### Computed elastic constant C11, formation energy and Poisson's ratio for crystals that contain tantalum

The table lists 16 crystals that contain tantalum with their elastic constant C11, formation energy and Poisson's ratio. All values were calculated with PBEsol in GPAW 26.7.0.

| crystal | structure | C11 (GPa) | formation energy (eV/atom) | Poisson's ratio |
|---|---|---|---|---|
| TaSi3Ge4 | P-43m | 101.03 | 0.433 | 0.3667 |
| Ta7Ag | Im-3m | 270.38 | 0.117 | 0.3540 |
| TaRe2 | I4/mmm | 496.64 | −0.075 | 0.3053 |
| Ta2Mo | P-3m1 | 311.34 | −0.094 | 0.3669 |
| TaCo2Cu | P4/mmm | 367.08 | −0.165 | 0.2930 |
| TaVRu2 | P4/mmm | 432.38 | −0.256 | 0.3607 |
| TaAlCo2 | P4/mmm | 333.89 | −0.402 | 0.3006 |
| TiTaSi2 | P-6m2 | 205.52 | −0.454 | 0.3273 |
| TaNbV2C4 | P4/mmm | 605.50 | −0.513 | 0.2250 |
| TiTaRu2 | P4/mmm | 376.12 | −0.521 | 0.3472 |
| TiTaIrMo | F-43m | 465.07 | −0.571 | 0.2910 |
| TaAs | I4_1md | 305.99 | −0.604 | 0.2851 |
| HfTaC2 | P4/mmm | 577.76 | −0.849 | 0.2029 |
| Zr3TaC4 | Pm-3m | 561.59 | −0.899 | 0.2059 |
| K2TaSbO6 | Fm-3m | 402.89 | −2.187 | 0.2236 |
| YTaGe2O8 | I-4 | 390.27 | −2.478 | 0.3318 |

The Poisson's ratio is highest for Ta2Mo (0.3669) and lowest for HfTaC2 (0.2029). The Poisson's ratio and the formation energy tend to rise together. A higher Poisson's ratio usually comes with a higher formation energy. YTaGe2O8 and TaNbV2C4 go against this. YTaGe2O8 has a higher Poisson's ratio (0.3318 against 0.2250), yet its formation energy is lower (−2.478 eV/atom against −0.513 eV/atom). With almost equal Poisson's ratios (0.2250 and 0.2236), TaNbV2C4 and K2TaSbO6 still differ clearly in formation energy: −0.513 eV/atom against −2.187 eV/atom.